**Calculated maximum gap near the Fermi level and change in volume per atom for tin-doped crystals**

The table lists maximum gap near the Fermi level and change in volume per atom for 15 tin-doped crystals. All values were calculated with PBEsol in GPAW 26.7.0.

```
crystal     crystal structure                                                                defect  max. gap near the Fermi level (eV)  change in volume (%)
Si5Ge3                   Pmm2                                            Sn-doped, cell of 32 atoms                               0.254                 1.429
Al4AsP3                 I-42m   Sn-doped, −0.5% biaxial strain in the (001) plane, cell of 32 atoms                               0.288                 1.572
AlGa5As6                   Pm                                            Sn-doped, cell of 24 atoms                               0.306                 3.161
LaPtSb           half-Heusler                                            Sn-doped, cell of 24 atoms                               0.349                 0.338
InAlSb2                  P3m1                                            Sn-doped, cell of 36 atoms                               0.401                −0.061
Al4SbAs3                P-43m                                            Sn-doped, cell of 32 atoms                               0.417                 0.214
LiGa2CuSe4                I-4                                            Sn-doped, cell of 32 atoms                               0.430                 2.450
Al5GaAs6                 Pmm2                                            Sn-doped, cell of 24 atoms                               0.456                 2.167
AlInAsP                   R3m  Sn-doped, −1.5% biaxial strain in the (0001) plane, cell of 28 atoms                               0.619                 0.598
Ga2TeS2                I4_1md                                            Sn-doped, cell of 30 atoms                               0.735                 1.530
MgSiAs2                 I-42d                                            Sn-doped, cell of 32 atoms                               1.117                 2.014
Al2InAsP2                P3m1                                            Sn-doped, cell of 24 atoms                               1.150                 0.281
Al2InP3                    Cm                                            Sn-doped, cell of 36 atoms                               1.165                 0.284
Al2AsP                   P3m1                                            Sn-doped, cell of 36 atoms                               1.240                 1.226
Ge3N4                   Fd-3m                                            Sn-doped, cell of 28 atoms                               1.606                 2.520
```

There is no clear link between change in volume per atom and maximum gap near the Fermi level here. Split the table by whether the crystals contain antimony. The 3 that do have a mean maximum gap near the Fermi level of 0.389 eV. The others average 0.780 eV.